Results for crystals of space group I-42m that contain tellurium: formation energy, bulk modulus, Young's modulus and Poisson's ratio

Here are the formation energy, bulk modulus, Young's modulus and Poisson's ratio of 8 crystals of space group I-42m that contain tellurium. None of these values is taken from experiment: each comes from my own PBEsol calculation in VASP 6.6.1.

| crystal | formation energy (eV/atom) | bulk modulus (GPa) | Young's modulus (GPa) | Poisson's ratio |
|---|---|---|---|---|
| NbCu3Te4 | -0.0129 | 61.09 | 25.07 | 0.432 |
| NaAlCd2Te4 | -0.4824 | 33.57 | 26.39 | 0.369 |
| LiAlCd2Te4 | -0.5211 | 34.61 | 35.35 | 0.330 |
| CdAg2SnTe4 | -0.1558 | 44.66 | 36.19 | 0.365 |
| Mg4TeSe2S | -1.1528 | 47.09 | 40.01 | 0.358 |
| AlCd2AgTe4 | -0.3358 | 45.22 | 41.96 | 0.345 |
| Cu3SbTe4 | -0.0184 | 57.30 | 49.37 | 0.356 |
| In4GeP2Te | -0.1232 | 52.57 | 62.93 | 0.300 |

- In this table NbCu3Te4 has the highest Poisson's ratio, 0.432, and In4GeP2Te the lowest, 0.300.
- The Young's modulus and the Poisson's ratio tend to move in opposite directions: where the Young's modulus is higher, the Poisson's ratio is mostly lower.
- The tendency does not hold for Mg4TeSe2S and LiAlCd2Te4: although the Young's modulus of Mg4TeSe2S (40.01 GPa) is higher than that of LiAlCd2Te4 (35.35 GPa), the Poisson's ratio of Mg4TeSe2S (0.358) is higher than that of LiAlCd2Te4 (0.330).